I calculated the outward shift of the neighbours and maximum shift of a host atom of 11 point defects in crystals that contain indium with PBE, using VASP, and collected the results in the following table.

| crystal | crystal structure | defect | mean outward shift of neighbours (Å) | max. shift of a host atom (Å) |
|---|---|---|---|---|
| AlInS3 | R-3 | Al vacancy, cell of 29 atoms | -0.033 | 1.092 |
| AlInCu2Se4 | P-3m1 | In vacancy, cell of 31 atoms | -0.002 | 0.627 |
| GaIn4Sb3P2 | R3m | P vacancy (next to 4 In), cell of 29 atoms | -0.122 | 0.608 |
| AlInSbP | R3m | Al vacancy, cell of 27 atoms | -0.341 | 0.398 |
| InBSbP | R3m | In vacancy, cell of 27 atoms | -0.337 | 0.372 |
| Ga2InSb3 | Imm2 | Ga vacancy, cell of 29 atoms | -0.319 | 0.346 |
| Sc3In2N5 | C2/m | N vacancy (next to 1 In and 5 Sc), cell of 29 atoms | 0.059 | 0.300 |
| InAlN2 | R3m | Al-on-In antisite, cell of 28 atoms | -0.211 | 0.232 |
| Ga3In3AsP5 | P3m1 | As-on-Ga antisite (site 1 of 3), cell of 36 atoms | 0.109 | 0.168 |
| Al2In3Sb4As | Cm | Al-on-In antisite (site 3 of 3), cell of 30 atoms | -0.131 | 0.143 |
| LiIn2Pt | Heusler | Li-on-In antisite, cell of 32 atoms | -0.029 | 0.086 |

Of all the crystals in the table, the Al vacancy in AlInS3 had the largest maximum shift of a host atom (1.092 Å), and the Li-on-In antisite in LiIn2Pt had the smallest maximum shift of a host atom (0.086 Å). Across the table, the maximum shift of a host atom did not follow the outward shift of the neighbours in any clear way.